Data for crystals that contain lithium: calculated band gap and formation energy

We calculated the band gap and formation energy of 21 crystals that contain lithium with PBE. The calculations were run in SIESTA, and the results are collected in the table below. The mean atomic mass listed here follows from the formula alone and is not an output of the calculations.

| crystal | structure | band gap (eV) | mean atomic mass (u) | formation energy (eV/atom) |
|---|---|---|---|---|
| NaLiNi4O6 | P-3m1 | 0.000 | 30.06 | -1.07 |
| Ca4Li2CdAg | R-3m | 0.000 | 49.31 | -0.19 |
| Li7Sn2 | Cmmm | 0.000 | 31.78 | -0.38 |
| Li7Mg | Im-3m | 0.000 | 9.11 | -0.02 |
| Li2La | P6/mmm | 0.000 | 50.93 | 0.10 |
| BaNaLi4Si2 | P2_1/m | 0.000 | 30.53 | -0.18 |
| Li4Mg8GaAg3 | Pm-3m | 0.000 | 38.47 | -0.23 |
| LiAl2Pd | Heusler | 0.000 | 41.83 | -0.61 |
| Li5As | R32 | 0.000 | 18.27 | -0.33 |
| Li7InO4 | C2/m | 0.735 | 18.95 | -1.45 |
| LiCu2Ag2Cl5 | Cm | 0.846 | 52.70 | -0.82 |
| LiNbO3 | cubic perovskite | 1.565 | 29.57 | -2.49 |
| NaLiBi2F12 | R-3m | 1.878 | 42.24 | -2.17 |
| Li3PSe2S2 | P-42m | 1.911 | 34.23 | -0.90 |
| Li4TiS4 | I-42m | 2.392 | 22.65 | -1.39 |
| Li3NbS4 | P-43m | 2.731 | 30.25 | -1.27 |
| SrLi4Se2Br2 | P4/mmm | 2.760 | 48.13 | -1.57 |
| BaLiLaHf3O9 | P3m1 | 3.307 | 64.18 | -3.29 |
| LiInTl2Cl6 | P-3m1 | 3.491 | 74.32 | -1.47 |
| Na3LiC2O6 | Cm | 3.886 | 16.33 | -1.74 |
| LiSi2N3 | Cmc2_1 | 5.085 | 17.52 | -1.24 |

As a rule, crystals with a higher formation energy have a smaller band gap, though the tendency is not strict. Compare LiSi2N3 with LiNbO3: the formation energy of LiSi2N3 is higher (-1.24 eV/atom against -2.49 eV/atom), while its band gap is larger (5.085 eV against 1.565 eV). This runs against the tendency. Li7InO4 and LiInTl2Cl6 have nearly the same formation energy (-1.45 eV/atom and -1.47 eV/atom), but clearly different band gaps: 0.735 eV and 3.491 eV.